### Distance to the site's neighbours and change in volume per atom across point defects in crystals that contain selenium

Here we report the distance to the site's neighbours and change in volume per atom for 11 point defects in crystals that contain selenium, all calculated with PBE using CP2K 2026.2.

```
crystal    crystal structure                                                               defect  mean distance to neighbours (Å)  change in volume (%)
KNaSe                   Pnma                                                             12.5% Cd                             3.02                   1.2
PtTeSe                  P3m1                                           Sb-doped, cell of 27 atoms                             2.90                   2.7
Cd2SeS                P4/mmm                                                               25% As                             2.85                   1.5
HgCdSe2                P-4m2  Sb-doped, +0.5% biaxial strain in the (001) plane, cell of 32 atoms                             2.83                   1.3
ZnCdSeS                 Pmm2                                           Cl-doped, cell of 32 atoms                             2.78                   2.5
ZrSe2                 Pca2_1                                           Hf-doped, cell of 24 atoms                             2.75                  -0.3
SnSeS                   Imma                                           Sb-doped, cell of 24 atoms                             2.71                   0.0
Cd3Te2Se                P31m                                                               25% As                             2.63                  -3.9
Hg5Te3Se2               Imm2                                                               20% Al                             2.60                  -1.2
HfSnSe2S2                 C2                                           Sb-doped, cell of 30 atoms                             2.60                   0.9
Ir2Se3                  Pbcn                                                             12.5% Co                             2.46                  -1.3
```

The change in volume per atom ranges from -3.9 % for Cd3Te2Se with 25% As to 2.7 % for Sb-doped PtTeSe. The data show a tendency for the change in volume per atom to follow the distance to the site's neighbours, so crystals with a larger distance to the site's neighbours mostly show a larger change in volume per atom. The tendency does not hold for KNaSe with 12.5% Cd and Cl-doped ZnCdSeS. Although KNaSe with 12.5% Cd has a larger distance to the site's neighbours (3.02 Å, against 2.78 Å for Cl-doped ZnCdSeS), its change in volume per atom of 1.2 % is smaller than the 2.5 % of Cl-doped ZnCdSeS.